# Crystals of space group P6/mmm: density of states near the Fermi level and formation energy from calculations

What you see in the table are the density of states near the Fermi level and formation energy of 9 crystals of space group P6/mmm, calculated with PBE using GPAW 26.7.0. We didn't compute the mean atomic mass. It is set by the formula of each crystal.

```
crystal,DOS within 0.2 eV of the Fermi level (states/eV per atom),formation energy (eV/atom),mean atomic mass (u)
ZrCr3B2,0.65,-0.261,44.81
CdCu5,0.35,0.073,71.69
LuCo3P2,0.62,-0.774,68.95
AlC6,0.25,0.220,14.15
YZn4Au,0.40,-0.353,91.23
LuCo3B2,0.59,-0.513,62.23
InC6,0.23,0.047,26.70
LaGa3Pd2,0.43,-0.762,93.49
GaC6,0.27,0.114,20.26
```

- In general, a higher density of states near the Fermi level comes with a lower formation energy in this table, with some exceptions.
- Not every pair fits. For ZrCr3B2 the density of states near the Fermi level is 0.65 states/eV per atom and for LaGa3Pd2 it is 0.43 states/eV per atom, so ZrCr3B2 is ahead there. Its formation energy, however, is higher: -0.261 eV/atom for ZrCr3B2, -0.762 eV/atom for LaGa3Pd2.
- In the series AlC6 0.220 eV/atom, GaC6 0.114 eV/atom, InC6 0.047 eV/atom we swap one element for the next one down its group, and each swap lowers the formation energy.